Listed below are 14 crystals that contain indium with their birefringence and longitudinal speed of sound, all calculated with PBE using VASP.

| crystal | structure | birefringence, extraordinary less ordinary index | longitudinal speed of sound (km/s) |
|---|---|---|---|
| ScIn3O6 | R3 | -0.0669 | 6.23 |
| AlInO3 | P6_3/mmc | -0.0496 | 7.32 |
| Al3InAs4 | P-43m | 0.0000 | 5.15 |
| Sc2InN3 | P-3m1 | -0.0487 | 7.73 |
| Al3InSb4 | P-43m | 0.0000 | 4.26 |
| MgIn2O4 | spinel | 0.0000 | 6.05 |
| ScAlInN3 | P3m1 | 0.0104 | 7.81 |
| MgZnIn4S8 | F-43m | 0.0000 | 4.87 |
| Al3InO6 | R3 | -0.0260 | 8.33 |
| Al3InN4 | P-43m | 0.0000 | 8.27 |
| ScGaIn2O6 | R3 | -0.0641 | 6.47 |
| ZnIn4HgS8 | F-43m | 0.0000 | 4.37 |
| ScAl2InO6 | R3 | -0.0687 | 7.76 |
| AlIn2BO6 | R32 | -0.0780 | 6.32 |

The birefringence ranges from -0.0780 for AlIn2BO6 to 0.0104 for ScAlInN3. The longitudinal speed of sound and the birefringence appear unrelated across these crystals. The longitudinal speed of sound is almost equal for Sc2InN3 and ScAlInN3, at 7.73 km/s and 7.81 km/s. Their birefringences differ clearly, at -0.0487 and 0.0104. Crystals that contain oxygen, 7 in number, have a mean birefringence of -0.0505, while the rest average -0.0055.